**Computed minimum direct gap, surface energy and ionisation energy of films that contain titanium**

The table below lists 6 films that contain titanium with their minimum direct gap, surface energy and ionisation energy, all calculated with HSE06 in the unnamed code.

```
crystal        crystal structure    film  minimum direct gap (eV)  surface energy (J/m²)  ionisation energy (eV)
BaTiS4(001)                 C2/c   5.6 Å                    2.608                  0.189                   5.722
Sr2TiO4(100)              I4/mmm   7.7 Å                    4.100                  1.011                   4.787
Ti3Pb2O8(110)               C2/m  10.6 Å                    4.142                  0.543                   6.200
TiZnO3(10-11)                R-3   8.4 Å                    4.595                  1.115                   7.727
TiO2(101)               I4_1/amd  10.5 Å                    4.648                  0.563                   8.547
MgTiO3(11-20)                R3c   7.6 Å                    4.835                  1.420                   8.018
```

- The ionisation energy and the minimum direct gap mostly move together here. A crystal with a higher ionisation energy usually also has a larger minimum direct gap.
- For BaTiS4(001) against Sr2TiO4(100) it works the other way: the higher ionisation energy belongs to BaTiS4(001) (5.722 eV against 4.787 eV), but the minimum direct gap of BaTiS4(001) is smaller (2.608 eV against 4.100 eV).
- For the minimum direct gap, the range runs from 2.608 eV for BaTiS4(001) up to 4.835 eV for MgTiO3(11-20).